## Band gaps computed for crystals of space group P4mm that contain lead

The table below lists the band gaps of 8 crystals of space group P4mm that contain lead, calculated with PBE in FLEUR. The crystal structures were relaxed beforehand with PBEsol. The mean atomic mass is not a result of the calculations. It follows directly from the chemical formula.

| crystal | mean atomic mass (u) | band gap (eV) |
|---|---|---|
| ZnAlPb | 99.85 | 0.00 |
| IrRuGePb | 143.28 | 0.00 |
| ZnPdRuPb | 120.02 | 0.00 |
| Pb4TeSe2S | 143.30 | 0.37 |
| SrTi2PbO6 | 48.65 | 1.92 |
| PbZrO3 | 69.28 | 2.22 |
| HfPbO3 | 86.74 | 2.26 |
| TiSnPb2O6 | 67.70 | 2.28 |

Split the table into the 4 crystals that contain oxygen and the rest. The mean band gap is 2.17 eV for the first group and 0.09 eV for the second. Crystals with a larger band gap tend to have a lower mean atomic mass. Compare Pb4TeSe2S and ZnAlPb: the band gap is 0.37 eV for Pb4TeSe2S and 0.00 eV for ZnAlPb, so Pb4TeSe2S has the larger band gap. Its mean atomic mass, however, is higher: 143.30 u against 99.85 u.